We calculated the surface energy and mean nearest-neighbour distance of 11 films with (0001) faces. The method was PET-OMat-S, and the runs were done in UPET.

```
crystal       crystal structure    film  surface energy (J/m²)  mean nearest-neighbour distance (Å)
Fe3Re(0001)            P6_3/mmc   4.0 Å                   2.71                               2.4036
CoNi2(0001)           CdI2 type  18.0 Å                   1.89                               2.4607
Co3W(0001)             P6_3/mmc   6.1 Å                   2.67                               2.4771
Cu(0001)                    hcp   6.2 Å                   1.41                               2.5465
VGe2(0001)               P6_222  10.9 Å                   1.22                               2.5616
TiW4(0001)                 R-3m  13.8 Å                   3.32                               2.6449
In2Pt3(0001)           P6_3/mmc  20.6 Å                   0.67                               2.7628
Pd(0001)                    hcp   6.8 Å                   1.20                               2.7750
Ag(0001)               P6_3/mmc   4.8 Å                   0.70                               2.9324
Hf(0001)                    hcp  22.7 Å                   1.84                               3.1103
K3Sb(0001)             P6_3/mmc  10.7 Å                   0.17                               3.5904
```

Put the mean nearest-neighbour distance next to the surface energy. Where the mean nearest-neighbour distance is larger, the surface energy is mostly lower. TiW4(0001) and CoNi2(0001) break the pattern. The mean nearest-neighbour distance of TiW4(0001) is larger: 2.6449 Å against 2.4607 Å. But its surface energy is higher: 3.32 J/m² against 1.89 J/m².

The same thing happens with Hf(0001) and In2Pt3(0001). Hf(0001) has a mean nearest-neighbour distance of 3.1103 Å, and In2Pt3(0001) has 2.7628 Å. That gives Hf(0001) the larger mean nearest-neighbour distance. But in surface energy it is 1.84 J/m² against 0.67 J/m², so Hf(0001)'s surface energy is higher. K3Sb(0001) has the largest mean nearest-neighbour distance here, 3.5904 Å. Fe3Re(0001) has the smallest, 2.4036 Å.